Calculations with SevenNet-0+D3(BJ) in SevenNet were carried out for 6 point defects in crystals that contain vanadium, and the resulting distance to the site's neighbours and change in volume per atom are tabulated below.

| crystal | crystal structure | defect | mean distance to neighbours (Å) | change in volume (%) |
|---|---|---|---|---|
| Cs2SrV4O12 | P4/mmm | 8.33% F | 1.9658 | 2.052 |
| Na3VO4 | I-42m | Ti-doped, cell of 32 atoms | 1.8349 | 0.656 |
| RbVF3 | cubic perovskite | Sn-doped, cell of 40 atoms | 2.2941 | 5.147 |
| MgVO2 | C2/m | Sr-doped, cell of 32 atoms | 2.3237 | 6.390 |
| LuVO4 | I4_1/amd | S-doped, cell of 36 atoms | 2.0280 | 2.523 |
| VF2 | P4_2/mnm | C-doped, +0.5% biaxial strain in the (001) plane, cell of 24 atoms | 1.9946 | -1.128 |

On the whole, a larger distance to the site's neighbours is accompanied by a larger change in volume per atom, though some exceptions occur. The trend does not hold for C-doped VF2 and Cs2SrV4O12 with 8.33% F: although C-doped VF2 has the larger distance to the site's neighbours of the two (1.9946 Å against 1.9658 Å), its change in volume per atom of -1.128 % is smaller than the 2.052 % of Cs2SrV4O12 with 8.33% F. The largest distance to the site's neighbours in the table is found for Sr-doped MgVO2, at 2.3237 Å, and the smallest distance to the site's neighbours for Ti-doped Na3VO4, at 1.8349 Å.